**Calculated surface energy, density of states near the Fermi level and mean nearest-neighbour distance in films with (11-20) faces**

Calculated surface energy, density of states near the Fermi level and mean nearest-neighbour distance are given here for 11 films with (11-20) faces. The method is r2SCAN, and the program is VASP.

| crystal | crystal structure | film | surface energy (J/m²) | DOS within 0.2 eV of the Fermi level (states/eV per atom) | mean nearest-neighbour distance (Å) |
|---|---|---|---|---|---|
| ScCu2IN2(11-20) | P-6m2 | 6.5 Å | 0.466 | 0.666 | 2.0744 |
| Si3C(11-20) | P3m1 | 10.1 Å | 0.614 | 0.106 | 1.9899 |
| HfBe2(11-20) | P6/mmm | 5.6 Å | 2.684 | 0.803 | 2.3155 |
| Ba2N(11-20) | R-3m | 11.8 Å | 0.269 | 0.365 | 2.5417 |
| Lu(11-20) | hcp | 8.6 Å | 1.232 | 1.768 | 3.3323 |
| Zr2CS(11-20) | P6_3/mmc | 5.1 Å | 2.293 | 0.455 | 2.3298 |
| AlB2(11-20) | P6/mmm | 4.5 Å | 2.316 | 0.298 | 1.9047 |
| ZnCuTeS(11-20) | R3m | 3.8 Å | 0.405 | 0.405 | 2.2543 |
| TaN(11-20) | WC type | 10.2 Å | 3.450 | 0.407 | 2.1660 |
| LaHg2(11-20) | P6/mmm | 7.5 Å | 0.925 | 1.056 | 3.0981 |
| Ag3Pd(11-20) | P-6m2 | 5.6 Å | 1.225 | 0.423 | 2.7462 |

At 3.3323 Å, Lu(11-20) has the largest mean nearest-neighbour distance in the table. At the other end stands AlB2(11-20), with 1.9047 Å. In most pairs of crystals, the one with the larger mean nearest-neighbour distance also has the higher density of states near the Fermi level. One exception is Ba2N(11-20). Its mean nearest-neighbour distance of 2.5417 Å exceeds the 2.0744 Å of ScCu2IN2(11-20). Its density of states near the Fermi level, 0.365 states/eV per atom, is nevertheless lower than the 0.666 states/eV per atom of ScCu2IN2(11-20).